This table gives the density of states near the Fermi level and net spin moment per atom of 10 films with (001) faces, as obtained from r2SCAN calculations carried out in VASP. The crystal structures used here had been relaxed beforehand with PBEsol.

```
crystal       crystal structure                    film  DOS within 0.2 eV of the Fermi level (states/eV per atom)  net moment per atom (μB)
NiCu(001)                  C2/m                  11.5 Å                                                       0.96                       0.2
TiAu2(001)               I4/mmm                  12.7 Å                                                       0.79                       0.3
Ti2CrN3(001)               Immm                   8.8 Å                                                       0.33                       0.4
MgMnGe(001)              P4/nmm                  19.3 Å                                                       0.51                       0.9
MnAlGe(001)              P4/nmm                  17.5 Å                                                       0.47                       0.9
FeB(001)                   Pnma                   7.9 Å                                                       0.44                       1.0
Fe4B3(001)                 C2/c                   7.4 Å                                                       0.51                       1.2
Co3Ni2(001)                C2/m                   3.9 Å                                                       1.15                       1.4
FeNi(001)                  C2/m                   8.5 Å                                                       0.67                       1.8
MnCo(001)                     –  8 Å, Mn at the surface                                                       0.86                       2.7
```

Among the crystals in the table, Co3Ni2(001) has the highest density of states near the Fermi level (1.15 states/eV per atom) and Ti2CrN3(001) has the lowest density of states near the Fermi level (0.33 states/eV per atom). Knowing the net spin moment per atom of a crystal in this set tells one little about its density of states near the Fermi level. Averaged over the 3 crystals that contain nickel, the density of states near the Fermi level is 0.93 states/eV per atom. For the others, the mean is 0.56 states/eV per atom.